### Formation energy and band gap of crystals that contain gallium

Listed are 11 crystals that contain gallium and their formation energy and band gap. The calculations used PBE+D3(BJ) and were carried out in SIESTA 5.4.2. Whether all of these crystals can be made is not answered by such calculations. Some exist only on paper.

```
crystal      structure  formation energy (eV/atom)  band gap (eV)
GaIn2SbP2         P3m1                     -0.1331            0.0
AlGa3Sb4            Cc                     -0.1073            0.2
Ga8SbP7             Cm                     -0.3206            0.4
AlGa7SbP7           Cm                     -0.3379            0.4
Al3GaSb2As2       Pmm2                     -0.2203            0.6
AlGa2In3N6          Cm                     -0.4843            0.7
AlGa2As3            R3                     -0.3480            0.7
GaTe              C2/m                     -0.3209            0.9
Zn6AlGa2BN8         P1                     -0.2939            0.9
LiGaCl4           C2/m                     -1.5090            3.0
MgZnAl3GaO8        R3m                     -2.6708            3.9
```

Crystals with a larger band gap tend to have a lower formation energy. Compare Zn6AlGa2BN8 with AlGa7SbP7. With 0.9 eV against 0.4 eV, Zn6AlGa2BN8 has the larger band gap. Its formation energy, however, is higher, at -0.2939 eV/atom against -0.3379 eV/atom. At one end of the formation energy column stands AlGa3Sb4 with -0.1073 eV/atom. At the other end stands MgZnAl3GaO8 with -2.6708 eV/atom. Of the crystals listed, 5 contain antimony. Their mean formation energy is -0.2238 eV/atom, while the remaining crystals average -0.9378 eV/atom.